### Computed maximum zone-centre phonon frequency without LO shift and density of selected crystals that contain chromium

The table below lists the maximum zone-centre phonon frequency without LO shift and density of 11 crystals that contain chromium, calculated with PET-OMat-S in UPET 0.3.1.

```
crystal,"max. phonon at Γ, no LO shift (cm⁻¹)",density (g/cm³)
CrCuGe2O6 (R3),635.5,5.8
HfCrRuN3 (I4mm),607.0,10.0
RbYCr2O6 (P4/mmm),606.2,5.4
CrMoN2 (P-3m1),599.7,7.9
ZrHfCr4N6 (P3m1),569.2,7.9
Ti2CrN3 (P-3m1),556.8,5.6
NaCrF3 (Cmcm),491.4,3.4
NaNbCrS4 (P2/m),372.8,3.4
CrAgSnS4 (P2/m),321.4,4.5
VCr (CsCl type),313.3,6.9
Hf8Cr (I4/mmm),180.4,12.9
```

For the 3 crystals that contain hafnium, the mean density comes to 10.3 g/cm³. For all other crystals it is 5.4 g/cm³. No clear trend links the density to the maximum zone-centre phonon frequency without LO shift in these results.